Below, 13 crystals that contain oxygen are compared by their minimum optical phonon frequency and volume per atom, each calculated with PET-OMAD-S as implemented in UPET.

```
crystal          structure  min. optical phonon at Γ (cm⁻¹)  volume per atom (Å³)
K2TaSbO6             Fm-3m                           138.41                  12.6
NiO               P4_2/mmc                           224.23                   9.5
Mg2Nb2O7              C2/m                            10.37                  13.5
MgCdW2O6            Pmn2_1                            73.41                  10.8
LaAgW2O8              C2/m                            21.85                  14.0
ZnO                 P6_3mc                            61.96                  11.8
ScVNO                  R3m                           244.17                   9.7
LiTaO3                 R3c                           140.80                  10.5
CsBiO3    cubic perovskite                            90.48                  16.1
MgZnO2                R-3m                           174.32                   9.5
WSb2O6                Aea2                            41.12                  13.5
SiO2              P6_3/mmc                           -83.34                  17.1
CO2                  I-42d                           344.78                   7.6
```

Of all entries, CO2 shows the highest minimum optical phonon frequency, 344.78 cm⁻¹, and SiO2 the lowest, -83.34 cm⁻¹. Broadly, crystals with a higher minimum optical phonon frequency tend to have a smaller volume per atom. Not every crystal follows this pattern. Compare CsBiO3 and Mg2Nb2O7, whose minimum optical phonon frequency values are 90.48 cm⁻¹ and 10.37 cm⁻¹, respectively. Although the minimum optical phonon frequency of CsBiO3 is higher, its volume per atom (16.1 Å³) is larger than that of Mg2Nb2O7 (13.5 Å³).

A word on reading the phonon table: a negative entry is how an imaginary frequency is reported, and it tells us the structure is not stable as given. Whether each of these crystals can be made is not something calculations like these reveal. Some of them exist only on paper.